Computed volume per atom and density for crystals of space group I4_1/a

The table below lists the volume per atom and density of 7 crystals of space group I4_1/a. All values were calculated with LDA in CP2K 2026.2.

\begin{tabular}{lrr}
\hline
crystal & volume per atom (Å³) & density (g/cm³) \\
\hline
ZrSnO4 & 11.07 & 6.8 \\
ZrGeO4 & 10.09 & 6.3 \\
ZnNi2O4 & 9.37 & 6.2 \\
ZnMoO4 & 10.47 & 6.0 \\
ZnSeO4 & 11.35 & 5.1 \\
YVO4 & 11.26 & 5.0 \\
CaMoO4 & 12.34 & 4.5 \\
\hline
\end{tabular}

Of the crystals in the table, CaMoO4 had the largest volume per atom, at 12.34 Å³, and ZnNi2O4 the smallest, at 9.37 Å³. In most cases, a larger volume per atom was accompanied by a lower density.

An exception to this tendency was ZrSnO4: its volume per atom was larger than that of ZnNi2O4 (11.07 Å³ against 9.37 Å³), yet its density was higher (6.8 g/cm³ against 6.2 g/cm³). The higher density of ZrSnO4 despite its larger volume per atom followed from its heavier atoms: the mean atomic mass was 45.66 u for ZrSnO4 and 35.25 u for ZnNi2O4.